Below are PBEsol values of density of states near the Fermi level and defect formation energy for 12 point defects in crystals that contain copper, all calculated with SIESTA.

```
crystal      crystal structure                                                                      defect  DOS within 0.4 eV of the Fermi level (states/eV per atom)  defect formation energy (eV)
Hf2Cu                   I4/mmm  Hf-on-Cu antisite, −1% biaxial strain in the (001) plane, cell of 27 atoms                                                       0.77                          2.55
Cu8Sb3As                  P4mm                                  Sb vacancy (site 2 of 3), cell of 23 atoms                                                       0.33                          2.04
Cu                         hcp        Cu vacancy, +2% biaxial strain in the (0001) plane, cell of 35 atoms                                                       0.30                          1.57
Al5CuWMo                P4/mmm                   W-on-Al antisite (next to 8 Al and 4 W), cell of 32 atoms                                                       0.27                          1.46
CuSe2                     Pnnm                                         Cu-on-Se antisite, cell of 24 atoms                                                       0.48                          1.33
ScZrCu2                 P4/mmm                                         Sc-on-Cu antisite, cell of 32 atoms                                                       1.06                          1.29
Mg3Cu2As2Te             P4/mmm                                  Mg vacancy (6-fold site), cell of 31 atoms                                                       0.37                          1.26
AlCu                    P2_1/m                          Al-on-Cu antisite (12-fold site), cell of 32 atoms                                                       0.24                          0.94
La2CuPdSb4               P-4m2                                         Sb-on-Cu antisite, cell of 32 atoms                                                       0.40                          0.85
Al4CuRu                 P4/mmm                                            B interstitial, cell of 25 atoms                                                       0.35                          0.11
CuPt                      R-3m                                         Cu-on-Pt antisite, cell of 32 atoms                                                       0.49                          0.03
TiAlCu6                   Pmm2                                         Al-on-Ti antisite, cell of 32 atoms                                                       0.41                         −0.52
```

The table shows no clear relation between density of states near the Fermi level and defect formation energy. A mean density of states near the Fermi level of 0.32 states/eV per atom holds for the 4 crystals that contain aluminium, compared with 0.53 states/eV per atom for the remaining ones. Each defect is neutral, and its energy assumes that atoms are exchanged with the pure elements.